For 18 crystals of three elements, the table gives the mean nearest-neighbour distance, maximum zone-centre phonon frequency without LO shift and minimum optical phonon frequency as calculated with PET-OMAD-S in UPET 0.3.1.

| crystal | structure | mean nearest-neighbour distance (Å) | max. phonon at Γ, no LO shift (cm⁻¹) | min. optical phonon at Γ (cm⁻¹) |
|---|---|---|---|---|
| HfSi5N8 | F-43m | 1.8592 | 1059.2 | 189 |
| ZrHfN2 | P-6m2 | 2.2531 | 635.6 | 151 |
| Sc2AlN3 | I4/mmm | 2.0944 | 726.8 | 146 |
| TiNb2Re | P2/m | 2.7045 | 240.9 | 142 |
| TiZnAg2 | Heusler | 2.7315 | 215.5 | 118 |
| ScInN2 | Pmmn | 2.2376 | 564.2 | 115 |
| MgZnAg2 | Heusler | 2.7607 | 248.9 | 98 |
| CdAg2Au | Heusler | 2.8264 | 149.6 | 98 |
| La2AlSi | Amm2 | 2.8601 | 326.4 | 91 |
| Na2AgSn | F-43m | 3.0360 | 197.0 | 82 |
| Ta4NbC5 | I4/mmm | 2.2120 | 648.0 | 77 |
| Cd2AuSn | F-43m | 3.0159 | 106.3 | 53 |
| In2CdTe4 | I-4 | 2.8108 | 173.6 | 46 |
| Zn4BeTe5 | I-4m2 | 2.5770 | 462.9 | 43 |
| ZrTaGe2 | Pmmm | 2.6739 | 290.9 | −36 |
| ScNbSe3 | R-3 | 2.6239 | 296.9 | −49 |
| Pb2Se3S | Fmm2 | 2.5812 | 352.0 | −53 |
| HfNb3Si4 | Pmmm | 2.5964 | 388.1 | −63 |

Crystals with a higher maximum zone-centre phonon frequency without LO shift mostly have a smaller mean nearest-neighbour distance. One exception is La2AlSi compared with TiNb2Re: a higher maximum zone-centre phonon frequency without LO shift (326.4 cm⁻¹ against 240.9 cm⁻¹), but a larger mean nearest-neighbour distance (2.8601 Å against 2.7045 Å).

In this table a negative frequency denotes an imaginary mode. Its presence means the structure is unstable as given.